Here we have 7 crystals of space group P3_221, and for each one the table lists the minimum optical phonon frequency, lattice parameter a and maximum zone-centre phonon frequency without LO shift, which we calculated with PET-OMat-S in UPET.

```
crystal  min. optical phonon at Γ (cm⁻¹)  a (Å)  max. phonon at Γ, no LO shift (cm⁻¹)
CO2                               194.99   4.08                               1153.25
HgSe                               28.59   4.51                                217.43
Te                                 78.61   4.57                                133.66
HgTe                               18.90   4.73                                169.52
SiO2                              120.41   5.01                               1134.12
GeO2                              115.46   5.09                                885.47
TiO2                               33.03   5.77                                965.39
```

Lattice parameter a and minimum optical phonon frequency don't seem to be connected in any clear way for these crystals. Now follow one series down a group of the periodic table: CO2 4.08 Å, SiO2 5.01 Å, GeO2 5.09 Å. The lattice parameter a goes up at each step.